Volume per atom, Poisson's ratio, longitudinal speed of sound and bulk modulus across crystals of three elements

In this section we look at 9 crystals of three elements, whose volume per atom, Poisson's ratio, longitudinal speed of sound and bulk modulus were calculated with SevenNet-0 in SevenNet 0.13.0 and are given in the table below.

```
crystal           volume per atom (Å³)  Poisson's ratio  longitudinal speed of sound (km/s)  bulk modulus (GPa)
Co4Rh3Ru5 (C2)                    13.1           0.4061                                 5.0                 222
Ti2CuMo9 (C2/m)                   15.5           0.4285                                 5.3                 216
ScAl3O6 (R-3)                      9.5           0.2839                                 9.5                 210
In2Os2O7 (Fd-3m)                  11.9           0.3312                                 5.4                 178
Hf2Sb2O7 (Fd-3m)                  13.6           0.3104                                 5.7                 160
Hf3Ge3N8 (P-6)                    14.9           0.3872                                 5.2                 141
NaPbO2 (P4/mmm)                   14.2           0.2468                                 4.3                  79
Al3SbAs2 (Cm)                     25.5           0.3161                                 5.0                  60
Ca4Li7Al (P2/m)                   26.5           0.3090                                 5.2                  21
```

In most cases, a crystal with a higher bulk modulus has a smaller volume per atom, though this should be read as a tendency rather than a strict rule. Looking closely, Ti2CuMo9 and Hf2Sb2O7 do not fit the pattern. The bulk modulus is 216 GPa for Ti2CuMo9 and 160 GPa for Hf2Sb2O7, while the volume per atom is 15.5 Å³ for Ti2CuMo9 and 13.6 Å³ for Hf2Sb2O7, so the volume per atom of Ti2CuMo9 is larger. A further exception appears when we compare Co4Rh3Ru5 with ScAl3O6. Although Co4Rh3Ru5 has a higher bulk modulus than ScAl3O6, 222 GPa as opposed to 210 GPa, its volume per atom is larger, at 13.1 Å³ compared with 9.5 Å³. For the 3 crystals that contain aluminium, the mean bulk modulus is 97 GPa, and for all the others it is 166 GPa. The bulk modulus ranges from 21 GPa for Ca4Li7Al up to 222 GPa for Co4Rh3Ru5.